# Calculated band gap and mean nearest-neighbour distance of crystals of 5 elements

We consider 11 crystals of 5 elements. Their band gap and mean nearest-neighbour distance, given in the table, are results of rev-vdW-DF2 calculations carried out in CP2K.

```
crystal        structure  band gap (eV)  mean nearest-neighbour distance (Å)
Sr3ZrHfTiO9         Amm2          2.517                                 2.14
BaSrZrTiO6         F-43m          2.306                                 2.18
LiZnPTe2Se2           C2          0.632                                 2.41
W3MoTeSe3S4           Pm          0.607                                 2.48
W3MoTe3SeS4           Pm          0.572                                 2.51
ScNb2InSe4S4          Cm          0.000                                 2.52
Zn2CdHgTe2Se2       Pmm2          0.000                                 2.61
AlGaIn4Bi4P2        C222          0.000                                 2.71
Mg2Sn2TeSe2S        Pmmm          0.000                                 2.90
Cs2SnPbBr2Cl4     I4/mmm          1.177                                 3.08
Sn8Pb2Te8SeS        Cmmm          0.000                                 3.15
```

A larger band gap is generally accompanied by a smaller mean nearest-neighbour distance in this table. Consider, as a counterexample, Cs2SnPbBr2Cl4 and ScNb2InSe4S4. The band gap is 1.177 eV for Cs2SnPbBr2Cl4 and 0.000 eV for ScNb2InSe4S4, whereas the mean nearest-neighbour distance is 3.08 Å and 2.52 Å, so the mean nearest-neighbour distance of Cs2SnPbBr2Cl4 is larger despite its larger band gap.